Computed formation energy, maximum zone-centre phonon frequency without LO shift and mean nearest-neighbour distance of crystals that contain beryllium

The table lists 12 crystals that contain beryllium. For each, it gives the formation energy, maximum zone-centre phonon frequency without LO shift and mean nearest-neighbour distance. The values were calculated with PET-OMAD-S in UPET.

\begin{tabular}{lrrrr}
\hline
crystal & structure & formation energy (eV/atom) & max. phonon at Γ, no LO shift (cm⁻¹) & mean nearest-neighbour distance (Å) \\
\hline
BeGeBi2 & P3m1 & 0.284 & 445 & 2.59 \\
K2Be2BiAs & P-6m2 & -0.182 & 549 & 2.73 \\
LiBeSb & P6\_3mc & -0.280 & 454 & 2.54 \\
BeTe & zinc blende & -0.350 & 468 & 2.43 \\
BeSnPbSe3 & P3m1 & -0.369 & 446 & 2.61 \\
BePbTeS & R3m & -0.453 & 584 & 2.36 \\
Be3CdTe2Se2 & Pm & -0.486 & 524 & 2.32 \\
BeCd2SeS2 & Imm2 & -0.665 & 501 & 2.36 \\
Be3CdSe2S2 & P3m1 & -0.781 & 619 & 2.17 \\
Zn4BeS5 & I-4m2 & -0.868 & 562 & 2.26 \\
ZnBeS2 & P3m1 & -0.921 & 569 & 2.16 \\
ZnBeS2 & I-42d & -0.964 & 567 & 2.16 \\
\hline
\end{tabular}

A higher formation energy generally went with a larger mean nearest-neighbour distance. This was a tendency, not a strict rule. LiBeSb went against this. Its formation energy was higher than that of BeSnPbSe3 (−0.280 eV/atom against −0.369 eV/atom). Yet its mean nearest-neighbour distance was smaller: 2.54 Å against 2.61 Å. The formation energy was highest for BeGeBi2 (0.284 eV/atom) and lowest for ZnBeS2 (I-42d) (−0.964 eV/atom).